**Computed volume per atom and formation energy for crystals of space group P-62m that contain lead**

For 11 crystals of space group P-62m that contain lead, we calculated the volume per atom and formation energy with PBE, using VASP, and the results are collected in the table below. The column for mean atomic mass is derived from each formula and does not depend on the calculations.

| crystal | volume per atom (Å³) | mean atomic mass (u) | formation energy (eV/atom) |
|---|---|---|---|
| Co6Pb5B2 | 15.8 | 109 | 0.15 |
| Zr2V3SiPb3 | 19.8 | 109 | 0.10 |
| ErCrPb | 23.3 | 142 | 0.06 |
| Ni6Pb2B | 13.7 | 86 | 0.05 |
| Ni6Pb5B2 | 16.7 | 108 | 0.02 |
| PrMnPb2 | 28.4 | 153 | 0.02 |
| Pr3Co9Si2Pb3 | 16.6 | 96 | -0.06 |
| CaZrAg2Pb2 | 24.4 | 127 | -0.19 |
| YAgPb | 25.1 | 135 | -0.41 |
| Y3Ag3SiPb2 | 23.4 | 115 | -0.45 |
| PbBPF10 | 14.3 | 34 | -2.65 |

Of all the entries, PrMnPb2 reaches the largest volume per atom, 28.4 Å³, whereas Ni6Pb2B shows the smallest, 13.7 Å³. As a rule, though not without exceptions, a larger volume per atom goes along with a higher mean atomic mass in this set. The trend does not hold for CaZrAg2Pb2 and ErCrPb. Although the volume per atom of CaZrAg2Pb2, 24.4 Å³, is larger than that of ErCrPb, 23.3 Å³, its mean atomic mass is lower, at 127 u against 142 u. For the 4 crystals that contain boron, the mean volume per atom comes to 15.1 Å³, against 23.0 Å³ for all others.